The table below lists the maximum zone-centre phonon frequency without LO shift, Debye temperature and elastic constant C12 of 7 crystals that contain sulfur, all calculated with PET-OMAD-S in UPET 0.3.1.

| crystal | structure | max. phonon at Γ, no LO shift (cm⁻¹) | elastic Debye temperature (K) | C12 (GPa) |
|---|---|---|---|---|
| KLaS2 | R-3m | 225.9 | 254 | 24.2 |
| Ag6SbPS6 | R3 | 422.4 | 121 | 15.8 |
| ScCdPS | R3m | 341.4 | 189 | 55.0 |
| NaGaS2 | I-42d | 366.3 | 259 | 28.8 |
| LiSbS2 | R-3m | 287.4 | 290 | 29.3 |
| NiAsS | P2_13 | 325.1 | 436 | 66.9 |
| HfS | WC type | 322.8 | 410 | 89.3 |

The Debye temperature and the elastic constant C12 tend to rise together: a higher Debye temperature mostly goes with a higher elastic constant C12. Compare NaGaS2 with ScCdPS. The Debye temperature is 259 K for NaGaS2 and 189 K for ScCdPS, so NaGaS2 has the higher Debye temperature, but its elastic constant C12 is lower: 28.8 GPa against 55.0 GPa. The highest Debye temperature in the table belongs to NiAsS, at 436 K, and the lowest to Ag6SbPS6, at 121 K.